This table covers 9 single layers that contain selenium. The effective electron mass and mean nearest-neighbour distance shown for each were calculated with PBEsol, with VASP 6.6.1 as the code.

| crystal | electron mass (mₑ) | mean nearest-neighbour distance (Å) |
|---|---|---|
| Bi5SbTe8Se | 0.09 | 3.041 |
| BiSb3Te5Se | 0.09 | 2.941 |
| Sb4Te4SeS | 0.11 | 2.884 |
| GaSe | 0.15 | 2.445 |
| In8Te4Se3S | 0.18 | 2.704 |
| GaIn3Te2Se2 | 0.18 | 2.635 |
| Al2GaIn3Se6 | 0.19 | 2.543 |
| Ga4TeSeS2 | 0.21 | 2.392 |
| GaSbSe2S | 0.33 | 2.613 |

The mean nearest-neighbour distance barely differs between GaIn3Te2Se2 (2.635 Å) and GaSbSe2S (2.613 Å), yet the effective electron mass is 0.18 mₑ for the first and 0.33 mₑ for the second. Broadly speaking, the crystals whose mean nearest-neighbour distance is larger are the ones whose effective electron mass is smaller. One exception is GaSbSe2S compared with GaSe: GaSbSe2S has the larger mean nearest-neighbour distance of the two (2.613 Å against 2.445 Å), yet its effective electron mass is larger (0.33 mₑ against 0.15 mₑ).